**Mean nearest-neighbour distance, Young's modulus and bulk modulus of crystals that contain aluminium**

Here we compare 7 crystals that contain aluminium. For each, the table gives the mean nearest-neighbour distance, Young's modulus and bulk modulus. These were calculated with MACE-MPA-0, using MACE.

| crystal | structure | mean nearest-neighbour distance (Å) | Young's modulus (GPa) | bulk modulus (GPa) |
|---|---|---|---|---|
| Y2ScAlO6 | P4/mmm | 2.05 | 261.3 | 172.1 |
| Al2In4B2Sb3As5 | Amm2 | 2.40 | 52.0 | 55.1 |
| AlIn2Fe3Co6 | Immm | 2.48 | 200.4 | 183.6 |
| Al4GaSb2As3 | R3m | 2.52 | 72.0 | 60.6 |
| Al8NiRhIr2 | C222 | 2.52 | 140.5 | 71.1 |
| AlGaIn2As4 | P-42m | 2.55 | 66.6 | 59.2 |
| Al6Cu5Rh | Pmmm | 2.58 | 100.8 | 132.8 |

The bulk modulus is highest for AlIn2Fe3Co6 (183.6 GPa). It is lowest for Al2In4B2Sb3As5 (55.1 GPa). The bulk modulus and the Young's modulus tend to go together. A higher bulk modulus mostly comes with a higher Young's modulus. AlIn2Fe3Co6 and Y2ScAlO6 do not fit the tendency. AlIn2Fe3Co6 has a higher bulk modulus (183.6 GPa, against 172.1 GPa for Y2ScAlO6). Its Young's modulus is lower all the same (200.4 GPa, against 261.3 GPa). The mean bulk modulus is 58.3 GPa for the 3 crystals that contain arsenic. It is 139.9 GPa for the others.